We calculated the density of states near the Fermi level and Fermi velocity of 10 crystals of three elements with AM05. The runs were done in ABINIT 10.8.3. The table shows the results. The crystal structures were relaxed beforehand with a different method, PBE. The mean atomic mass comes from the formula, not from the calculations.

| crystal | mean atomic mass (u) | DOS within 0.2 eV of the Fermi level (states/eV per atom) | mean Fermi velocity (×10⁵ m/s) |
|---|---|---|---|
| NbRuN2 (P3m1) | 55.50 | 0.4 | 5.1 |
| B2SbN (R3m) | 39.35 | 0.2 | 4.2 |
| Al2CoRu (P4/mmm) | 53.49 | 0.6 | 3.7 |
| TaSiC2 (P3m1) | 58.26 | 0.5 | 3.3 |
| TiCu2Ag (Heusler) | 70.71 | 0.8 | 3.3 |
| NbCrC2 (P-6m2) | 42.23 | 0.6 | 3.0 |
| TiGa2Ag (Heusler) | 73.80 | 0.9 | 2.9 |
| TiAl2Ag (Heusler) | 52.43 | 0.9 | 2.8 |
| Ti2PBr (P-6m2) | 51.65 | 0.6 | 2.2 |
| VCo2Sn (Heusler) | 71.88 | 2.1 | 1.3 |

The Fermi velocity and the density of states near the Fermi level tend to move in opposite directions. A higher Fermi velocity mostly goes with a lower density of states near the Fermi level. One exception is TiCu2Ag. It has a higher Fermi velocity than Ti2PBr (3.3 ×10⁵ m/s against 2.2 ×10⁵ m/s), but a higher density of states near the Fermi level (0.8 states/eV per atom against 0.6 states/eV per atom). The Fermi velocity ranges from 1.3 ×10⁵ m/s for VCo2Sn to 5.1 ×10⁵ m/s for NbRuN2.